Films that contain selenium, band gap and surface energy

The table lists band gap and surface energy for 12 films that contain selenium, calculated with LDA in VASP 6.6.1.

| crystal | crystal structure | film | band gap (eV) | surface energy (J/m²) |
|---|---|---|---|---|
| MnSe(001) | rock salt | 7.7 Å | 0.0 | 0.62 |
| TaPbSe2(11-20) | P-6m2 | 6.8 Å | 0.0 | 1.08 |
| PbSe(110) | rock salt | 6.4 Å | 0.0 | 0.66 |
| GaCuSe2(110) | I-42d | 5.9 Å | 0.5 | 0.51 |
| Sb4Te3Se3(010) | Cm | 8.3 Å | 0.7 | 0.45 |
| Ag2Se(100) | Cmcm | 6.8 Å | 1.0 | 0.50 |
| Pb5SeS4(100) | I4/mmm | 8.3 Å | 1.0 | 0.43 |
| Pb2SeS(010) | C2/m | 4.2 Å | 1.5 | 0.35 |
| Cd2TeSe(11-20) | P3m1 | 4.4 Å | 2.1 | 0.31 |
| Zn5Se2S3(11-20) | R3m | 7.6 Å | 2.3 | 0.54 |
| BeSe(110) | zinc blende | 7.2 Å | 2.4 | 0.73 |
| Mg2SeS(11-20) | R3m | 14.2 Å | 2.8 | 0.62 |

The highest surface energy belongs to TaPbSe2(11-20), at 1.08 J/m². The lowest belongs to Cd2TeSe(11-20), at 0.31 J/m². Band gap and surface energy show no clear relation in this table.